Using GPAW 26.7.0 with PBEsol, the effective electron mass, band gap, density and mean nearest-neighbour distance were calculated for 19 crystals of space group I4_1/amd. The table shows the results.

| crystal | electron mass (mₑ) | band gap (eV) | density (g/cm³) | mean nearest-neighbour distance (Å) |
|---|---|---|---|---|
| HfO2 | 0.59 | 4.31 | 8.323 | 2.06 |
| BaAg2O2 | 0.99 | 1.84 | 7.036 | 2.16 |
| LuAsO4 | 0.40 | 3.64 | 6.856 | 1.80 |
| SrAg2O2 | 0.99 | 1.51 | 6.794 | 2.14 |
| LuNbO4 | 0.97 | 3.96 | 6.650 | 1.89 |
| LuPO4 | 0.46 | 5.99 | 6.497 | 1.67 |
| LuVO4 | 1.09 | 2.87 | 6.336 | 1.80 |
| BSbO4 | 0.27 | 1.65 | 6.019 | 1.58 |
| HfTiSe4 | 0.67 | 0.76 | 5.967 | 2.39 |
| SnSiO4 | 0.27 | 2.28 | 5.451 | 1.72 |
| NaBiS2 | 0.14 | 0.72 | 5.363 | 2.80 |
| InPO4 | 0.34 | 3.12 | 5.232 | 1.67 |
| CsReO4 | 2.16 | 4.38 | 5.011 | 1.95 |
| CaZnO2 | 0.34 | 2.44 | 4.874 | 2.07 |
| ZrO2 | 0.60 | 3.89 | 4.840 | 2.06 |
| YAsO4 | 0.47 | 3.83 | 4.824 | 1.81 |
| HfTiS4 | 0.74 | 1.09 | 4.524 | 2.27 |
| YVO4 | 1.10 | 2.88 | 4.310 | 1.80 |
| NaAlS2 | 0.56 | 2.05 | 2.646 | 2.37 |

The effective electron mass and the mean nearest-neighbour distance show no clear relation in this table. Of all the crystals listed, CsReO4 has the largest effective electron mass (2.16 mₑ) and NaBiS2 the smallest (0.14 mₑ). With PBEsol, calculated band gaps usually come out smaller than the measured values.